Below are the density of states near the Fermi level and distance to the site's neighbours of 14 point defects in crystals that contain selenium. All values were calculated at the PBE level with VASP 6.6.1.

```
crystal,crystal structure,defect,DOS within 0.4 eV of the Fermi level (states/eV per atom),mean distance to neighbours (Å)
NbWSe2S2,–,"25% As, sheet",0.53,2.619
Ga2In3Te3Se2,C2/m,25% Br,0.44,3.192
AgSnSe2,R-3m,25% Ti,0.31,2.670
InSe,rock salt,"Sb-doped, cell of 32 atoms",0.45,2.938
HfTiSe2S2,–,"16.7% In, sheet",0.15,2.706
ZrPtTe2Se2,–,"8.33% Bi, sheet",0.22,2.888
HfTaSe4,–,"6.25% Bi, sheet",0.39,2.996
InCuSe2,R3m,7.14% I,0.23,3.022
CuSe2,Pnnm,25% S,0.48,2.416
TaWSe4,–,"25% Sb, sheet",0.35,2.792
CdPd5Se,P4/mmm,20% Pt,0.38,2.833
ZrSe,NiAs type,"Pb-doped, cell of 36 atoms",0.47,2.962
Cu2SeO,P-4m2,12.5% F,0.42,2.195
TaSe2,–,"8.33% Y, sheet",0.56,2.829
```

I see no clear relation between the distance to the site's neighbours and the density of states near the Fermi level in this table.